## Calculated bulk modulus, volume per atom and Young's modulus of crystals that contain copper

Each row of the table below is one of 8 crystals that contain copper. The columns give the bulk modulus, volume per atom and Young's modulus, which we calculated with PET-OMat-S in UPET.

```
crystal             bulk modulus (GPa)  volume per atom (Å³)  Young's modulus (GPa)
Cr2Cu2C (P4/mmm)                 140.5                 11.71                  209.7
Mn2CoCuGeSn (P3m1)                93.9                 14.20                   77.2
Al5FeCu4 (C2/m)                  112.7                 13.78                  153.9
NiCuPdSn (Pmm2)                  140.3                 14.66                  100.0
CoCu4 (C2/m)                     152.7                 11.60                  156.3
TaCu3Te2S2 (Cmm2)                 34.4                 23.90                   53.6
NiCu2Ag (P2/m)                   141.6                 13.03                  132.2
MgCuO2 (Amm2)                    122.7                 11.17                  141.4
```

- When we sorted the crystals by Young's modulus, the volume per atom mostly went the other way: where the Young's modulus was higher, the volume per atom was usually smaller.
- Not all crystals followed this. Compared with MgCuO2, Cr2Cu2C had a higher Young's modulus, 209.7 GPa against 141.4 GPa, and still a larger volume per atom, 11.71 Å³ against 11.17 Å³.
- Looking down the Young's modulus column, we found the largest value for Cr2Cu2C (209.7 GPa) and the smallest for TaCu3Te2S2 (53.6 GPa).